Crystals that contain indium and their minimum optical phonon frequency, bulk modulus and volume per atom

Here we look at 17 crystals that contain indium. For each one, PET-OMat-S calculations in UPET 0.3.1 gave the minimum optical phonon frequency, bulk modulus and volume per atom shown in the table.

```
crystal,structure,min. optical phonon at Γ (cm⁻¹),bulk modulus (GPa),volume per atom (Å³)
In3NiAg,P3m1,68,68.20,20.612
AlIn4Sb4As,Imm2,34,40.92,33.760
La3In,Cu3Au type,41,36.77,32.649
MnAlIn,Fmmm,40,85.75,18.421
InTlAsCl,Fmmm,23,20.75,29.604
InSn5,F222,12,43.78,28.158
In3BP4,P-43m,73,73.80,21.888
Zr4In2BO,P-3m1,53,91.97,18.910
AlIn2AsN4,Pm,68,108.75,14.581
LiIn2H6,P321,-134,29.83,11.992
In2CuAuSn6,C2,38,47.53,25.328
Mn2InB2,Cmmm,94,153.72,10.572
LuMgGa3In3,P-4m2,52,52.73,21.930
In4NiPd,P4/mmm,77,73.11,21.354
YAlIn2N4,Pm,89,126.14,15.151
AlInAuAs3,Cm,40,58.69,25.988
ScInCo6N2,P4/mmm,95,171.98,11.357
```

As a rule, the higher the bulk modulus, the higher the minimum optical phonon frequency, though not without exceptions. One pair that goes against it is MnAlIn (bulk modulus 85.75 GPa, minimum optical phonon frequency 40 cm⁻¹) and In3NiAg (bulk modulus 68.20 GPa, minimum optical phonon frequency 68 cm⁻¹). MnAlIn has the higher bulk modulus, yet its minimum optical phonon frequency is lower. Mean bulk modulus: 135.62 GPa for the 3 crystals that contain nitrogen, 62.68 GPa for all others. When a phonon frequency in the table is negative, it is really imaginary. The structure is then not stable in the form given.